## Calculated energy of the first bright exciton and exciton binding energy of crystals that contain oxygen

We calculated the energy of the first bright exciton and exciton binding energy of 11 crystals that contain oxygen with G0W0+BSE. The calculations used VASP. The table gives the results. Before these calculations, all structures had been relaxed with r2SCAN. The mean atomic mass follows directly from the composition. It is not computed. Some of these crystals exist only on paper. The calculations do not show whether all of them can be made.

```
crystal	structure	mean atomic mass (u)	first bright exciton (eV)	binding energy of the lowest direct exciton (eV)
Cd2BiSbO6	R3	65.2	3.05	0.5
Ba2ZrTiO6	P4/mmm	51.0	3.14	0.5
LiTaO3	R3c	47.2	5.17	0.6
ZrAl2PbO6	R32	44.8	3.89	0.5
Zr2SiGeO8	I-4m2	34.3	6.79	0.9
TiZnO3	R-3	32.2	4.88	0.5
TiGeO4	F-43m	30.7	5.26	2.2
Ca2MgO3	P-3m1	25.4	6.34	0.9
CaZnC2O6	R-3	22.5	6.58	2.5
Li8GeSnO8	Amm2	20.8	5.04	1.1
LiAlO2	I4_1/amd	16.5	8.93	0.7
```

Energy of the first bright exciton and mean atomic mass mostly run in opposite directions. A higher energy of the first bright exciton usually comes with a lower mean atomic mass. Compare Zr2SiGeO8 with Li8GeSnO8. The energy of the first bright exciton of Zr2SiGeO8 is higher, at 6.79 eV against 5.04 eV. But its mean atomic mass is higher, at 34.3 u against 20.8 u. For energy of the first bright exciton, LiAlO2 stands at the top with 8.93 eV. Cd2BiSbO6 stands at the bottom with 3.05 eV.